Calculated electron affinity and band gap of films that contain aluminium

For 10 films that contain aluminium, the table gives the electron affinity and band gap as HSE06@PBE calculations in GPAW yield them. Before these calculations, the crystal structures had been relaxed with PBE.

| crystal | crystal structure | film | electron affinity (eV) | band gap (eV) |
|---|---|---|---|---|
| AlGa4P5(100) | Imm2 | 5.8 Å | 4.8 | 1.153 |
| AlIn3P4(010) | Cm | 6.2 Å | 4.4 | 1.330 |
| AlGa2As2P(010) | Imm2 | 18.0 Å | 3.9 | 1.572 |
| Al6As5P(010) | Cm | 18.1 Å | 4.1 | 1.652 |
| Al2Ga2InAs5(010) | Cm | 8.2 Å | 3.7 | 1.783 |
| Al2GaAs3(100) | I-4m2 | 4.1 Å | 3.4 | 2.492 |
| GaAlN2(010) | Cm | 4.8 Å | 3.6 | 2.739 |
| AlN(10-10) | P6_3/mmc | 14.3 Å | 2.6 | 2.873 |
| LiAlO2(11-20) | R-3m | 4.2 Å | 2.5 | 4.127 |
| AlGaO3(0001) | R-3 | 4.5 Å | 2.8 | 4.395 |

At the top of the range in band gap stands AlGaO3(0001) with 4.395 eV. At the bottom stands AlGa4P5(100) with 1.153 eV. The band gap and the electron affinity mostly move in opposite directions in this table. Al6As5P(010) and AlGa2As2P(010) run against this trend: Al6As5P(010) has the larger band gap (1.652 eV against 1.572 eV), yet its electron affinity is larger, 4.1 eV against 3.9 eV. Of the crystals in the table, 4 contain phosphorus. Their mean band gap is 1.427 eV, against 3.068 eV for the remainder.